## Table: distance to the site's neighbours, change in volume per atom and substitution energy for point defects in crystals that contain hafnium

All values below come from PBEsol calculations in GPAW 26.7.0 and give the distance to the site's neighbours, change in volume per atom and substitution energy of 9 point defects in crystals that contain hafnium.

```
crystal      crystal structure                      defect  mean distance to neighbours (Å)  change in volume (%)  substitution energy (eV)
HfSnS4                    Imma  Bi-doped, cell of 24 atoms                           2.7105                 2.315                     4.355
Hf2S                  P6_3/mmc  Mo-doped, cell of 24 atoms                           2.4685                -1.708                     1.798
HfSiC2                     R3m  Al-doped, cell of 48 atoms                           2.0685                 0.422                     0.698
Zr3Hf                 P6_3/mmc  Ta-doped, cell of 24 atoms                           3.1105                -0.840                     0.686
Hf3Ge2                  P4/mbm   Y-doped, cell of 30 atoms                           2.8297                 1.206                     0.621
HfTi3Be4Si4               P2/m  Ta-doped, cell of 24 atoms                           2.6751                 0.237                     0.565
ZrHf2C3                  P-3m1  Cl-doped, cell of 24 atoms                           2.4961                 2.968                     0.238
HfZn2              cubic Laves  Zr-doped, cell of 24 atoms                           3.0379                 0.195                    -0.216
Hf2HC                     R-3m   F-doped, cell of 28 atoms                           2.3514                 0.079                    -0.312
```

Sorted by change in volume per atom, the crystals show no clear pattern in substitution energy. Of all entries, Bi-doped HfSnS4 has the highest substitution energy, 4.355 eV, and F-doped Hf2HC the lowest, -0.312 eV. These are neutral defects. Their energies count atoms as exchanged with the pure elements.